# Table of minimum direct gaps for crystals of space group R32

The following minimum direct gaps of 11 crystals of space group R32 come from calculations I ran in VASP with r2SCAN. All structures used here had first been relaxed with PBE. Note on the table: the mean atomic mass is taken from the formula and is not a calculated quantity.

| crystal | mean atomic mass (u) | minimum direct gap (eV) |
|---|---|---|
| SnPbO3 | 75 | 1.8 |
| Ti2SnPbO6 | 52 | 1.4 |
| SrZrFe2O6 | 39 | 1.9 |
| Sc2AlBiO6 | 42 | 2.0 |
| MgAl2SnO6 | 29 | 2.1 |
| AlGaO3 | 29 | 4.6 |
| AlGaSe3 | 67 | 0.5 |
| KLiNb2O6 | 33 | 2.3 |
| LuAl2BiO6 | 53 | 3.0 |
| Fe6TeSe5 | 71 | 0.7 |
| LaSc3B4O12 | 25 | 4.9 |

LaSc3B4O12 has the largest minimum direct gap in the table, at 4.9 eV, and AlGaSe3 the smallest, at 0.5 eV. Crystals with a higher mean atomic mass mostly have a smaller minimum direct gap. The tendency does not hold for LuAl2BiO6 and SrZrFe2O6. Although LuAl2BiO6 has the higher mean atomic mass, 53 u compared with 39 u, its minimum direct gap of 3.0 eV is larger than the 1.9 eV of SrZrFe2O6. Another case I noted: the mean atomic mass of SnPbO3 is higher than that of AlGaSe3 (75 u and 67 u), while its minimum direct gap, at 1.8 eV, is larger than the 0.5 eV I obtained for AlGaSe3.